**Computed band gap, mean nearest-neighbour distance and work function for sheets that contain sulfur**

The table below lists the band gap, mean nearest-neighbour distance and work function of 12 sheets that contain sulfur, all calculated with PBE+D3(BJ) in the unnamed plane-wave code.

| crystal | form | band gap (eV) | mean nearest-neighbour distance (Å) | work function (eV) |
|---|---|---|---|---|
| GaTlTeS | 2 layers | 0.000 | 2.6046 | 4.580 |
| NbWS4 | 2 layers | 0.000 | 2.4192 | 5.919 |
| VS2 | 2 layers | 0.000 | 2.3321 | 5.530 |
| Hf3SnSe2S6 | 2 layers | 0.000 | 2.5709 | 6.197 |
| NbSbS4 | 2 layers | 0.000 | 2.4764 | 5.574 |
| VMoS4 | 3 layers | 0.000 | 2.3520 | 5.983 |
| TaS2 | 4 layers | 0.000 | 2.4672 | 5.964 |
| TiPS3 | 3 layers | 0.000 | 2.1484 | 4.235 |
| VSnSeS3 | 2 layers | 0.000 | 2.4199 | 5.597 |
| NbSnSe2S2 | 2 layers | 0.000 | 2.5266 | 5.392 |
| TaSeS | 5 layers | 0.000 | 2.5027 | 4.887 |
| VSnS4 | single layer | 0.000 | 2.4146 | 5.955 |

Of all entries, GaTlTeS has the largest mean nearest-neighbour distance at 2.6046 Å, and TiPS3 has the smallest mean nearest-neighbour distance at 2.1484 Å. There is no obvious link between work function and mean nearest-neighbour distance among these crystals.